This table covers 9 films that contain nickel. The columns give mean nearest-neighbour distance and surface energy, calculated with MACE-MPA-0 using MACE.

| crystal | crystal structure | film | mean nearest-neighbour distance (Å) | surface energy (J/m²) |
|---|---|---|---|---|
| CoNiSi2(010) | Pmc2_1 | 17.3 Å | 2.268 | 3.0 |
| Al2CoNi(001) | P2_1 | 9.1 Å | 2.375 | 2.5 |
| FeNi(101) | P4/mmm | 10.1 Å | 2.478 | 2.3 |
| VNiPt(100) | Imm2 | 6.6 Å | 2.490 | 2.3 |
| Ni3N(11-20) | P6_322 | 9.2 Å | 1.844 | 2.1 |
| VNiSi(110) | half-Heusler | 9.6 Å | 2.327 | 1.9 |
| Ni2MoSi3(11-20) | R3m | 7.5 Å | 2.283 | 1.7 |
| Al3Ni(11-20) | R-3m | 5.7 Å | 2.474 | 1.2 |
| NiP2(001) | Pa-3 | 10.8 Å | 2.213 | 0.9 |

CoNiSi2(010) has the highest surface energy in the table, at 3.0 J/m². NiP2(001) has the lowest, at 0.9 J/m². The surface energy and the mean nearest-neighbour distance show no clear relation in this table.